This entry collects 10 crystals of space group Pm-3m. For each one I list the mean nearest-neighbour distance and elastic constant C11, calculated in CP2K 2026.2 at the PBE level.

```
crystal  mean nearest-neighbour distance (Å)  C11 (GPa)
Hf3TiN4                                2.232      592.1
CaB6                                   1.875      426.6
TiGa3N4                                2.157      309.4
Ti3AlGe                                2.533      251.9
Ti3TlN                                 2.284      184.4
Ca3PN                                  2.558      147.0
Bi                                     3.285      120.1
Ca3BiN                                 2.665      112.7
Ca3GeP                                 2.938       79.0
In                                     3.103       72.1
```

The elastic constant C11 runs from 72.1 GPa for In up to 592.1 GPa for Hf3TiN4. Where the mean nearest-neighbour distance is larger, the elastic constant C11 is usually lower. The rule is not strict. One exception is Bi: its mean nearest-neighbour distance is larger than that of Ca3GeP (3.285 Å against 2.938 Å), yet its elastic constant C11 is higher (120.1 GPa against 79.0 GPa). Mean elastic constant C11: 334.4 GPa over the 4 crystals that contain titanium, 159.6 GPa over all others.